Poisson's ratio and shear modulus of crystals that contain molybdenum: calculated values

We calculated the Poisson's ratio and shear modulus of 15 crystals that contain molybdenum using PET-OMAD-S as implemented in UPET 0.3.1. The table below collects the values.

| crystal | Poisson's ratio | shear modulus (GPa) |
|---|---|---|
| Ta3Mo (Fm-3m) | 0.4156 | 34.6 |
| TiNbMo2 (Heusler) | 0.4079 | 35.2 |
| Ta5Mo (Cmmm) | 0.3930 | 43.5 |
| NbMo (P4/mmm) | 0.3598 | 60.9 |
| NbWMo2 (P2/m) | 0.3397 | 86.9 |
| WMo (Cmmm) | 0.3305 | 106.3 |
| Ti2WMoCN (Pmm2) | 0.3115 | 90.2 |
| Ti4Al3Mo (Cm) | 0.2949 | 57.7 |
| TaNbMo4P6 (Cm) | 0.2742 | 109.3 |
| AlRh2Mo (P4/mmm) | 0.2680 | 127.0 |
| WMoO6 (P4/nmm) | 0.2597 | 80.7 |
| HfTi2MoC4 (C2/m) | 0.2402 | 156.5 |
| Nb2WMoSi8 (Cmm2) | 0.2062 | 132.7 |
| TaWMo2Si4Ge4 (Imm2) | 0.2010 | 136.6 |
| VMo4Si10 (I4/mmm) | 0.1862 | 155.7 |

The shear modulus and the Poisson's ratio tended to move in opposite directions in this table. One exception was NbWMo2 compared with Ti4Al3Mo. Its shear modulus was higher, at 86.9 GPa versus 57.7 GPa, but its Poisson's ratio, at 0.3397, was higher than the 0.2949 of Ti4Al3Mo. The highest shear modulus belonged to HfTi2MoC4 (156.5 GPa), the lowest to Ta3Mo (34.6 GPa).